**Calculated effective electron masses for crystals of three elements**

This table reports calculated effective electron masses for 15 crystals of three elements. The calculations used GLLB-SC in GPAW 26.7.0. The crystal structures had been relaxed beforehand with PBEsol. The column for mean atomic mass is derived from the formula and does not depend on the calculations.

| crystal | electron mass (mₑ) | mean atomic mass (u) |
|---|---|---|
| ScGaO3 (C2/m) | 0.47 | 33 |
| ZrHfO4 (Pmmn) | 1.19 | 56 |
| InAgO2 (P6_3/mmc) | 0.33 | 64 |
| Si5Ge6Sn (Pmm2) | 0.27 | 58 |
| Zn2SeS (P3m1) | 0.17 | 60 |
| Be4TeSe3 (P-43m) | 0.33 | 50 |
| Ru3OsP8 (C2/m) | 0.62 | 62 |
| BaSb2O6 (P-31m) | 0.52 | 53 |
| NaInO2 (R-3m) | 0.38 | 42 |
| NaAsF6 (Fm-3m) | 1.45 | 26 |
| Cs2HgCl4 (P2_1) | 0.94 | 87 |
| RuOs3P8 (C2/m) | 0.69 | 77 |
| B3PN2 (I-4m2) | 0.45 | 15 |
| BPO4 (I-4) | 0.61 | 18 |
| Ca2PCl (P3m1) | 0.76 | 37 |

Within the present data, the effective electron mass gives no clear indication of the mean atomic mass. Among the entries, the largest effective electron mass belongs to NaAsF6, at 1.45 mₑ, and the smallest to Zn2SeS, at 0.17 mₑ.